A table of gap between filled and empty levels and maximum atomic orbital moment for point defects in crystals that contain oxygen

The following table gives 11 point defects in crystals that contain oxygen together with their gap between filled and empty levels and maximum atomic orbital moment, as obtained from PBEsol+SOC calculations run in VASP 6.6.1. The structures themselves come from an earlier relaxation with HSE06, not from the method used for the properties.

| crystal | crystal structure | defect | gap between filled and empty levels (eV) | max. orbital moment of an atom (μB) |
|---|---|---|---|---|
| MgO | rock salt | V-doped, cell of 54 atoms | 0.95 | 0.03 |
| ZnSiO3 | R3m | 4.76% N | 0.78 | 0.00 |
| PbTiO3 | P4mm | 25% V | 0.62 | 0.04 |
| SiO2 | P3_221 | Mg-doped, cell of 27 atoms | 0.60 | 0.00 |
| CaMoO4 | I4_1/a | P-doped, cell of 24 atoms | 0.49 | 0.00 |
| HfSiO4 | I4_1/amd | 25% V | 0.48 | 0.04 |
| Si2N2O | Cmc2_1 | Nb-doped, cell of 40 atoms | 0.42 | 0.03 |
| Li3NbO4 | I-43m | N-doped, cell of 32 atoms | 0.39 | 0.00 |
| LaTaO4 | Cmc2_1 | Sn-doped, cell of 24 atoms | 0.32 | 0.00 |
| KPH2O4 | Fdd2 | Si-doped, cell of 32 atoms | 0.28 | 0.01 |
| SnO2 | P4_2/mnm | As-doped, cell of 24 atoms | 0.00 | 0.01 |

There is no obvious tendency connecting gap between filled and empty levels and maximum atomic orbital moment in this table, so one cannot be used to guess the other. At one end of the range is V-doped MgO, whose gap between filled and empty levels is largest in the table at 0.95 eV, and at the other end is As-doped SnO2, whose gap between filled and empty levels is smallest, at 0.00 eV.